Crystals of three elements: band gaps

For 10 crystals of three elements, the table gives the band gaps as calculated with LDA using GPAW. Structural relaxation preceded these calculations and used PBEsol. Mean atomic masses come from the chemical formulas, not from the calculations. With LDA, calculated band gaps tend to fall short of measured ones.

| crystal | structure | mean atomic mass (u) | band gap (eV) |
|---|---|---|---|
| NiPtIr6 | P-6m2 | 176 | 0.00 |
| SnPb2Se3 | I4/mmm | 128 | 0.00 |
| Cu5Au4Sn3 | P3m1 | 122 | 0.00 |
| Ti2PdPt | Pmm2 | 99 | 0.00 |
| Sn3TeSe5 | P31m | 98 | 0.15 |
| Rb2HgO2 | I4/mmm | 81 | 2.06 |
| CoNi2Ge6 | Immm | 68 | 0.00 |
| Si4GeSn | P-1 | 51 | 0.46 |
| MgGa2O4 | R3m | 33 | 2.57 |
| KLiO2 | P6_3/mmc | 20 | 2.48 |

In most cases, a crystal with a higher mean atomic mass has a smaller band gap. One exception is Sn3TeSe5. It has a higher mean atomic mass than CoNi2Ge6, 98 u against 68 u, but a larger band gap, 0.15 eV against 0.00 eV. A mean band gap of 2.37 eV holds for the 3 crystals that contain oxygen, and one of 0.09 eV for the others.